This data set holds 11 point defects in crystals that contain scandium with their maximum gap near the Fermi level and maximum atomic spin moment, all calculated with LDA using CP2K. All crystal structures came from an earlier relaxation with PBEsol.

```
crystal    crystal structure                                      defect  max. gap near the Fermi level (eV)  max. spin moment of an atom (μB)
ScFeBi2O6                 R3                  Al-doped, cell of 40 atoms                                 1.0                             4.080
YSc3O6                    R3                  Ti-doped, cell of 40 atoms                                 3.6                             0.806
Sc2O3                  P-3m1                                     5.56% N                                 2.7                             0.721
ScAlGa2N4              P-42m                                     12.5% C                                 1.6                             0.650
ScBO3                   R-3c                                      25% Sn                                 2.1                             0.541
ScAl2InO6                 R3                In vacancy, cell of 39 atoms                                 3.2                             0.518
ScAlIn2O6                 R3                  Pb-doped, cell of 40 atoms                                 1.4                             0.396
Sc2SnPbO6                 R3  Sc vacancy (site 2 of 2), cell of 29 atoms                                 1.2                             0.318
ScInSi2O7                 C2           In interstitial, cell of 34 atoms                                 1.4                             0.264
ScIn3O6                   R3                                    8.33% Cd                                 1.8                             0.127
YScSi2O7                  C2                Si vacancy, cell of 32 atoms                                 3.7                             0.000
```

Of all entries, the Si vacancy in YScSi2O7 had the largest maximum gap near the Fermi level, at 3.7 eV, and Al-doped ScFeBi2O6 the smallest, at 1.0 eV. Knowing the maximum atomic spin moment of a crystal here gave no clear indication of its maximum gap near the Fermi level.